**Results of a calculation of elastic constant C44, bulk modulus, mean nearest-neighbour distance and maximum zone-centre phonon frequency without LO shift for crystals of space group I4/mmm that contain cobalt**

Collected here are the elastic constant C44, bulk modulus, mean nearest-neighbour distance and maximum zone-centre phonon frequency without LO shift of 9 crystals of space group I4/mmm that contain cobalt. None of the values is taken from experiment, since each was obtained in a PET-OMat-S calculation with UPET 0.3.1.

| crystal | C44 (GPa) | bulk modulus (GPa) | mean nearest-neighbour distance (Å) | max. phonon at Γ, no LO shift (cm⁻¹) |
|---|---|---|---|---|
| K3Co2Cl7 | 8.87 | 26.45 | 2.6454 | 241.3 |
| CoNi2Ge6 | 27.72 | 119.29 | 2.4561 | 243.4 |
| ZrV2Co2 | 44.44 | 154.79 | 2.4401 | 288.6 |
| TaAl2Co | 51.52 | 138.85 | 2.7084 | 330.2 |
| YAl8Co4 | 65.13 | 126.73 | 2.5567 | 385.2 |
| Co4RuSi10 | 86.66 | 164.36 | 2.3306 | 374.4 |
| Al4Co2AgRu | 104.04 | 158.93 | 2.5001 | 351.2 |
| Al3Co4 | 133.25 | 143.39 | 2.4538 | 358.5 |
| CoNi3 | 134.89 | 191.98 | 2.4762 | 275.3 |

The elastic constant C44 and the bulk modulus broadly rise together: crystals whose elastic constant C44 is higher usually also have a higher bulk modulus. An exception to the trend appears when YAl8Co4 is compared with ZrV2Co2. The elastic constant C44 of YAl8Co4, 65.13 GPa, is higher than that of ZrV2Co2, 44.44 GPa, and still its bulk modulus is lower, 126.73 GPa against 154.79 GPa. The calculated elastic constant C44 reaches its largest value for CoNi3, namely 134.89 GPa, and its smallest for K3Co2Cl7, namely 8.87 GPa.